Summary of effective hole mass and band gap for crystals of space group I-4

The following table gives effective hole mass and band gap for 11 crystals of space group I-4. These are calculated values, obtained with CP2K at the PBE level. Relaxed structures from PBEsol served as the starting point for these calculations. The mean atomic mass is not a calculated result: it follows directly from the chemical formula.

\begin{tabular}{lrrr}
\hline
crystal & hole mass (mₑ) & band gap (eV) & mean atomic mass (u) \\
\hline
AlPO4 & 4.717 & 5.69 & 20 \\
SrCaW2O8 & 2.272 & 4.23 & 52 \\
ZrHfGeSnO8 & 2.845 & 3.54 & 49 \\
LaScNb2O8 & 1.730 & 3.45 & 41 \\
BaTiSnPbO6 & 1.155 & 2.85 & 61 \\
HfSiSn2O8 & 2.950 & 2.32 & 48 \\
AlGa4N5 & 0.431 & 2.20 & 38 \\
AlGa4P5 & 0.239 & 1.65 & 46 \\
SnC5N8 & 1.701 & 1.06 & 21 \\
BPSe4 & 0.385 & 0.95 & 60 \\
LiIn2AuSe4 & 0.166 & 0.34 & 94 \\
\hline
\end{tabular}

AlPO4 shows the largest effective hole mass in the table, at 4.717 mₑ, whilst LiIn2AuSe4 shows the smallest, at 0.166 mₑ. There is a general tendency for the effective hole mass to be larger where the band gap is larger.

This does not hold for every pair. SrCaW2O8 has the larger band gap (4.23 eV against 2.32 eV for HfSiSn2O8), yet its effective hole mass is smaller: 2.272 mₑ against 2.950 mₑ. AlGa4N5 and SnC5N8 are a further exception: AlGa4N5 has the larger band gap (2.20 eV against 1.06 eV), yet its effective hole mass, at 0.431 mₑ, is smaller than that of SnC5N8 at 1.701 mₑ. For the 6 entries that contain oxygen, the mean effective hole mass is 2.611 mₑ. The remaining entries have a mean of 0.584 mₑ.